Quantum ESPRESSO calculations at the WC level gave the mean nearest-neighbour distance and band gap of the 17 crystals that contain fluorine listed here.

```
crystal           structure  mean nearest-neighbour distance (Å)  band gap (eV)
LiF                wurtzite                                 1.87            7.6
CaF2               fluorite                                 2.35            7.3
CsCaF3     cubic perovskite                                 2.43            7.1
KMgF3      cubic perovskite                                 2.16            7.1
SrF2               fluorite                                 2.50            7.0
BaF2               fluorite                                 2.67            6.9
KF                rock salt                                 2.66            6.2
CsF               rock salt                                 2.98            5.5
NaSbF6                Fm-3m                                 1.96            5.0
LiSbF6                Fm-3m                                 1.93            4.8
La2Br3F3                P-6                                 2.70            3.6
CaCd3F8               Pm-3m                                 2.34            3.5
NaAgBrF                 R3m                                 2.53            1.1
VF2                  rutile                                 2.06            0.6
Cs2KAgF6              Fm-3m                                 2.36            0.0
Cs2NaAgF6             Fm-3m                                 2.32            0.0
Cs2RbAgF6             Fm-3m                                 2.38            0.0
```

The band gap decreases at every step of the series CaF2 7.3 eV, SrF2 7.0 eV, BaF2 6.9 eV, where one element moves down a group. Knowing the band gap of a crystal in this table says little about its mean nearest-neighbour distance. Averaged over the 4 crystals that contain silver, the band gap is 0.3 eV. The remaining crystals average 5.6 eV.